## Density and mean nearest-neighbour distance of crystals that contain gallium

For 14 crystals that contain gallium, we calculated the density and mean nearest-neighbour distance with PET-OMat-S in UPET, and the results are gathered in the table below. The mean atomic mass follows from the formula and does not depend on the calculations.

```
crystal,density (g/cm³),mean atomic mass (u),mean nearest-neighbour distance (Å)
Al4GaInP6 (P3m1),3.0,39.86,2.392
MgScGaC2 (P-4m2),3.7,32.60,2.265
Al2GaAsN2 (P2_1),4.4,37.77,2.022
Ga4Sb4As3P5 (Cm),4.7,71.60,2.490
Ga3In3Sb2P4 (P3m1),4.8,76.75,2.538
GaInAsP (Pmn2_1),4.8,72.61,2.456
SrAlGa3 (I-4m2),4.9,64.75,2.772
AlGa2InSb3As (Cm),5.0,90.18,2.625
Ga4Sb3P (Amm2),5.1,84.39,2.546
Ga4InN5 (I-4m2),6.1,46.37,1.996
BaGa2SnO6 (R32),6.6,49.15,2.043
Y2GaInN4 (R-3m),6.7,52.30,2.342
YGaPt (P-62m),9.9,117.90,2.791
GaPd2 (P-62m),10.4,94.19,2.617
```

For the mean nearest-neighbour distance, the two extremes are YGaPt, at 2.791 Å, and Ga4InN5, at 1.996 Å. There is a general tendency for the mean atomic mass to be higher in crystals whose mean nearest-neighbour distance is larger. Not every pair follows this. Although MgScGaC2 has a larger mean nearest-neighbour distance than Ga4InN5 (2.265 Å against 1.996 Å), its mean atomic mass is lower (32.60 u against 46.37 u). The mean nearest-neighbour distance of SrAlGa3 (2.772 Å) is close to that of YGaPt (2.791 Å). Their mean atomic mass, however, is quite different, 64.75 u for SrAlGa3 and 117.90 u for YGaPt.